**Crystals of space group Im-3m: calculated shear modulus and lattice parameter a**

The table lists the shear modulus and lattice parameter a of 6 crystals of space group Im-3m, as calculated at the PBEsol level with the unnamed plane-wave code.

```
crystal   shear modulus (GPa)   a (Å)
SrCa4La3                 13.5  8.5527
Cs4Br3Cl                  9.7  8.4072
K4I3Cl                    7.9  8.2682
YSc3Cu4                  41.1  6.5322
Li4Ti3Nb                 22.2  6.2321
Al4RhRu3                114.5  5.9482
```

- A tendency is observed for the shear modulus to be lower where the lattice parameter a is larger.
- Not every pair fits. For SrCa4La3 the lattice parameter a is 8.5527 Å and the shear modulus is 13.5 GPa. For K4I3Cl they are 8.2682 Å and 7.9 GPa. The shear modulus of SrCa4La3 is higher, although its lattice parameter a is larger.
- Of all entries, Al4RhRu3 has the highest shear modulus and K4I3Cl the lowest, with 114.5 GPa and 7.9 GPa respectively.